# Minimum direct gap and volume per atom of selected crystals that contain hafnium

Calculation setup: r2SCAN, code VASP. The table gives minimum direct gap and volume per atom for 14 crystals that contain hafnium.

| crystal | structure | minimum direct gap (eV) | volume per atom (Å³) |
|---|---|---|---|
| HfTiO4 | P2_12_12 | 3.137 | 11.190 |
| ZrHf2O6 | Immm | 4.061 | 10.751 |
| BaHfAs2O8 | P-3m1 | 4.679 | 16.187 |
| Zr2HfTiO8 | Cmmm | 3.009 | 12.142 |
| ZrHf2GeO8 | I-42m | 4.887 | 10.829 |
| Hf2SnPb3O9 | P4/mmm | 3.016 | 13.849 |
| SrHfGa2O6 | R32 | 4.128 | 11.083 |
| CaHfMoO6 | P312 | 3.175 | 13.278 |
| ZrHf2TiO8 | P2/m | 2.782 | 12.024 |
| SrHfO3 | cubic perovskite | 4.668 | 13.838 |
| LaHf2TaO8 | I-4 | 4.463 | 12.271 |
| Hf2SiGeO8 | C2/m | 2.254 | 10.477 |
| ZrHf2SiO8 | Cmm2 | 3.195 | 11.271 |
| NaHf2BiO6 | P4/mmm | 3.139 | 13.471 |

The volume per atom of BaHfAs2O8 is the largest in the set (16.187 Å³), and that of Hf2SiGeO8 is the smallest (10.477 Å³). In this set, volume per atom does not follow minimum direct gap in any clear way. For the 5 entries that contain zirconium, the average volume per atom comes to 11.403 Å³, and for the remainder to 12.849 Å³.